I calculated the band gap and ionisation energy of 7 films with (110) faces that contain nitrogen with LDA, using VASP, and collect the results in the table below. For the geometries, I used structures relaxed beforehand with a different method, PBEsol.

| crystal | crystal structure | film | band gap (eV) | ionisation energy (eV) |
|---|---|---|---|---|
| CdCN2(110) | I-42d | 6.9 Å | 2.470 | 6.32 |
| InN(110) | zinc blende | 3.5 Å | 1.149 | 5.79 |
| NaPN2(110) | I-42d | 7.0 Å | 2.848 | 5.49 |
| Sc2InN3(110) | I4/mmm | 9.1 Å | 1.106 | 4.39 |
| Ca2ZnN2(110) | I4/mmm | 10.0 Å | 0.932 | 3.86 |
| YSc3InN5(110) | I4mm | 6.9 Å | 0.806 | 3.85 |
| ScN(110) | rock salt | 9.5 Å | 0.273 | 3.65 |

I find the highest ionisation energy for CdCN2(110) (6.32 eV) and the lowest ionisation energy for ScN(110) (3.65 eV). I observe a general tendency for the band gap to be larger in crystals whose ionisation energy is higher, with some exceptions. This does not hold for CdCN2(110) and NaPN2(110). Although CdCN2(110) has the higher ionisation energy (6.32 eV against 5.49 eV), its band gap (2.470 eV) is smaller than that of NaPN2(110) (2.848 eV). Splitting the table, the 3 crystals that contain scandium average 3.96 eV in ionisation energy, while the others average 5.37 eV.